# Table of surface energy, maximum atomic spin moment and band gap for films with (11-20) faces

The table holds calculated surface energy, maximum atomic spin moment and band gap. It covers 6 films with (11-20) faces. The calculations used PBE in VASP.

```
crystal           crystal structure   film  surface energy (J/m²)  max. spin moment of an atom (μB)  band gap (eV)
CrSb(11-20)               NiAs type  4.0 Å                    0.7                              3.21            0.0
Co2Pd(11-20)              CdI2 type  3.9 Å                    1.9                              1.97            0.0
VSi3C4(11-20)                  P3m1  4.7 Å                    2.4                              0.00            0.0
La2ScFeO6(11-20)              P-6m2  5.7 Å                    0.6                              3.49            0.0
FeCoNi(11-20)                  P3m1  5.0 Å                    2.2                              2.94            0.0
FePd(11-20)                    R-3m  5.4 Å                    1.6                              3.04            0.0
```

There is a negative tendency. Where the maximum atomic spin moment is larger, the surface energy is mostly lower. An exception: FeCoNi(11-20) has a larger maximum atomic spin moment than Co2Pd(11-20) (2.94 μB against 1.97 μB). Its surface energy is higher all the same (2.2 J/m² against 1.9 J/m²). VSi3C4(11-20) has the highest surface energy in the table, 2.4 J/m². La2ScFeO6(11-20) has the lowest surface energy, 0.6 J/m².